# Effective hole mass and band gap for a set of crystals of two elements

The effective hole mass and band gap of 7 crystals of two elements were calculated with r2SCAN+D3(BJ) in GPAW, and the results are collected in the following table. The calculations were performed on structures relaxed beforehand with PBE+D3(BJ).

```
crystal          hole mass (mₑ)  band gap (eV)
Bi2Se3 (R-3m)             0.143            0.4
GaS (P-6m2)               0.423            1.8
Bi2Te3 (R-3m)             0.065            0.5
SiC (P6_3/mmc)            0.644            1.2
GaSe (P6_3/mmc)           0.278            1.3
GaS (P6_3/mmc)            0.421            1.8
GaTe (P-6m2)              0.185            0.5
```

Among the entries, 4 crystals contain gallium. Their mean band gap is 1.4 eV, against 0.7 eV for the rest of the table. A larger band gap is, for most entries, accompanied by a larger effective hole mass. One exception concerns GaS (P6_3/mmc) and SiC. The band gap is larger for GaS (P6_3/mmc) (1.8 eV) than for SiC (1.2 eV), whereas the effective hole mass is smaller for GaS (P6_3/mmc) (0.421 mₑ) than for SiC (0.644 mₑ).